**Ionisation energy, electron affinity and band gap for a set of films with (10-10) faces**

Listed here are the ionisation energy, electron affinity and band gap of 7 films with (10-10) faces, as obtained from revTPSS calculations run in VASP 6.6.1. The crystal structures had been relaxed with PBEsol before these calculations.

```
crystal                crystal structure                     film  ionisation energy (eV)  electron affinity (eV)  band gap (eV)
HgS(10-10)                        P6_3mc                    7.2 Å                     5.1                   4.564          0.541
CdS(10-10)                      wurtzite                   14.3 Å                     5.9                   4.364          1.552
CdTe(10-10)                            –  12 Å, Te at the surface                     5.3                   3.831          1.473
Si(10-10)                       P6_3/mmc          6.6 Å, H-capped                     4.8                   3.702          1.066
ZnBe3Cd2Te3Se3(10-10)               P31m                   12.2 Å                     5.5                   3.514          1.958
AlN(10-10)                      wurtzite                    8.1 Å                     5.6                   2.940          2.703
BeO(10-10)                      wurtzite                    9.3 Å                     7.1                   1.177          5.893
```

If one sorts the crystals by band gap, the ionisation energy mostly increases along with it: a larger band gap tends to come with a higher ionisation energy. The tendency does not hold for Si(10-10) and HgS(10-10). With 1.066 eV against 0.541 eV, Si(10-10) has the larger band gap, but with 4.8 eV against 5.1 eV, its ionisation energy is lower. The ionisation energy ranges from 4.8 eV for Si(10-10) to 7.1 eV for BeO(10-10).